This table gives net spin moments per atom for 11 crystals of the NiAs type. Calculations done in VASP 6.6.1 at the r2SCAN level. Mean atomic mass here is a formula value, not an output of the runs.

| crystal | mean atomic mass (u) | net moment per atom (μB) |
|---|---|---|
| FeTe | 91.7 | 1.4 |
| MnSb | 88.3 | 1.9 |
| CrSb | 86.9 | 1.5 |
| CoPd | 82.7 | 1.2 |
| CoRu | 80.0 | 1.1 |
| MnSe | 67.0 | 0.0 |
| MnAs | 64.9 | 1.8 |
| CrAs | 63.5 | 1.5 |
| CoCu | 61.2 | 0.9 |
| CoNi | 58.8 | 1.2 |
| MnS | 43.5 | 2.5 |

MnS has the largest net spin moment per atom in the table, 2.5 μB. MnSe has the smallest, 0.0 μB. In this table, mean atomic mass does not track net spin moment per atom in any visible way.